# A table of crystals that contain cobalt with their volume per atom, maximum zone-centre phonon frequency without LO shift and Young's modulus

This table holds calculated volume per atom, maximum zone-centre phonon frequency without LO shift and Young's modulus for 11 crystals that contain cobalt. The method was EAM, run in LAMMPS.

```
crystal,structure,volume per atom (Å³),"max. phonon at Γ, no LO shift (cm⁻¹)",Young's modulus (GPa)
Fe3CoNiPd,Amm2,12.123,268.65,122
Ta3AlCo8,C2/m,12.649,371.27,173
Co3Ag,Pmmn,12.786,274.78,122
CoNiPd,I4mm,12.472,255.26,150
Fe2CoPt,Pmmm,11.937,280.67,112
Co3Au5,P4mm,14.743,244.24,108
Fe2CoNi5,P4/mmm,11.123,311.26,177
Fe3Co7,Amm2,11.197,309.75,139
CoNiPdPt,P4mm,12.900,252.85,164
Fe5Co2Ni3,P2/m,11.362,297.14,128
CoNi3Pt2,Cm,11.929,280.76,163
```

- Of all the crystals here, Co3Au5 has the largest volume per atom: 14.743 Å³. At the other end sits Fe2CoNi5, with 11.123 Å³.
- Crystals with a larger volume per atom tend to have a lower maximum zone-centre phonon frequency without LO shift. The rule is not strict.
- Ta3AlCo8 is an exception. Its volume per atom is larger than that of CoNi3Pt2 (12.649 Å³ against 11.929 Å³). Yet its maximum zone-centre phonon frequency without LO shift is higher: 371.27 cm⁻¹ against 280.76 cm⁻¹.
- 5 crystals in the table contain iron. Their mean volume per atom is 11.548 Å³. The rest average 12.913 Å³.